The table covers 8 point defects in crystals that contain lead. Its columns give the density of states near the Fermi level, defect formation energy and outward shift of the neighbours. Every value comes from a calculation with PBE in Quantum ESPRESSO.

```
crystal   crystal structure                                                       defect  DOS within 0.4 eV of the Fermi level (states/eV per atom)  defect formation energy (eV)  mean outward shift of neighbours (Å)
Ta6InPb                Pm-3                                 Pb vacancy, cell of 31 atoms                                                        1.2                         2.564                                -0.146
Ru3PbO8                Cmmm     O vacancy (next to 1 O, 1 Pb and 2 Ru), cell of 23 atoms                                                        0.7                         2.006                                -0.259
RhPb2                I4/mcm                          Pb-on-Rh antisite, cell of 24 atoms                                                        0.6                         1.689                                 0.142
GaPb3              P6_3/mmc                                 Ga vacancy, cell of 23 atoms                                                        0.5                         0.111                                 0.013
KPb2            cubic Laves                                 Pb vacancy, cell of 23 atoms                                                        0.4                         0.477                                 0.004
GePb            zinc blende                          Ge-on-Pb antisite, cell of 32 atoms                                                        0.2                        -0.738                                -0.215
SiGe2Pb3               P3m1  Ge-on-Pb antisite (next to 1 Ge and 3 Si), cell of 24 atoms                                                        0.2                        -0.225                                -0.196
Si2Ge3Pb               P3m1                          Ge-on-Pb antisite, cell of 24 atoms                                                        0.1                        -0.788                                -0.183
```

Knowing the outward shift of the neighbours of a crystal in this table says little about its density of states near the Fermi level. The mean outward shift of the neighbours is -0.198 Å for the 3 crystals that contain germanium. It is -0.049 Å for the remaining ones.

Each defect is neutral. Its energy assumes that atoms go to or come from the pure elements.